For 14 crystals of space group P1 that contain oxygen we calculated the effective electron mass and volume per atom with r2SCAN in the unnamed code, and the table collects those values.

<table>
<tr><th>crystal</th><th>electron mass (mₑ)</th><th>volume per atom (Å³)</th></tr>
<tr><td>Cs3KTl4O4</td><td>0.45</td><td>27.73</td></tr>
<tr><td>Ge3Se5O</td><td>0.63</td><td>25.53</td></tr>
<tr><td>Ge3Se4O2</td><td>0.39</td><td>23.27</td></tr>
<tr><td>Si3SnO8</td><td>0.85</td><td>18.85</td></tr>
<tr><td>MgZnSn6O8</td><td>0.51</td><td>17.67</td></tr>
<tr><td>TiSiSnO6</td><td>1.21</td><td>14.59</td></tr>
<tr><td>LaYSiGeO7</td><td>0.51</td><td>14.25</td></tr>
<tr><td>SiGe3N4O2</td><td>0.37</td><td>13.27</td></tr>
<tr><td>Li8Se3SO16</td><td>0.83</td><td>12.51</td></tr>
<tr><td>Li8SeS3O16</td><td>1.49</td><td>11.95</td></tr>
<tr><td>KNaLi6Pb2O8</td><td>0.47</td><td>11.94</td></tr>
<tr><td>ScGaSiGeO7</td><td>0.47</td><td>11.26</td></tr>
<tr><td>Na2H6SeSO10</td><td>0.80</td><td>11.08</td></tr>
<tr><td>LuYAl6O12</td><td>0.43</td><td>10.91</td></tr>
</table>

So here the volume per atom doesn't follow the effective electron mass in any obvious way. Take the 3 crystals that contain sulfur. Their mean effective electron mass is 1.04 mₑ. For the remaining crystals it's 0.57 mₑ. For effective electron mass, the two ends are Li8SeS3O16 at 1.49 mₑ and SiGe3N4O2 at 0.37 mₑ.